# Crystals that contain cobalt: density and maximum zone-centre phonon frequency without LO shift

For 13 crystals that contain cobalt, density and maximum zone-centre phonon frequency without LO shift were calculated with PBE using the unnamed code. The results are tabulated below.

| crystal | structure | density (g/cm³) | max. phonon at Γ, no LO shift (cm⁻¹) |
|---|---|---|---|
| CoSi | CsCl type | 6.691 | 262 |
| CoW2Si | F-43m | 13.549 | 259 |
| Li2TiCoO4 | C2/m | 4.179 | 581 |
| CoNiAs2 | P-3m1 | 7.856 | 286 |
| CoSbO3 | P4mm | 6.594 | 586 |
| TiAl2Co | Heusler | 4.790 | 348 |
| CoIrGe2 | P2_1 | 11.637 | 285 |
| Al2In2CoAu | R-3m | 7.457 | 337 |
| Fe3CoNi8 | P2/m | 8.664 | 275 |
| Co2SiGe | P4/mmm | 7.758 | 275 |
| Co4NiSi10 | C2/m | 4.941 | 385 |
| GaCoCuAs | Pmn2_1 | 7.784 | 265 |
| Co2CuAg | P4mm | 9.251 | 255 |

Of the crystals listed, CoW2Si has the highest density (13.549 g/cm³) and Li2TiCoO4 the lowest density (4.179 g/cm³). A higher density generally goes with a lower maximum zone-centre phonon frequency without LO shift in this set. The trend does not hold for CoNiAs2 and CoSi. With 7.856 g/cm³ against 6.691 g/cm³, the density of CoNiAs2 is higher, while its maximum zone-centre phonon frequency without LO shift, 286 cm⁻¹ against 262 cm⁻¹, is higher.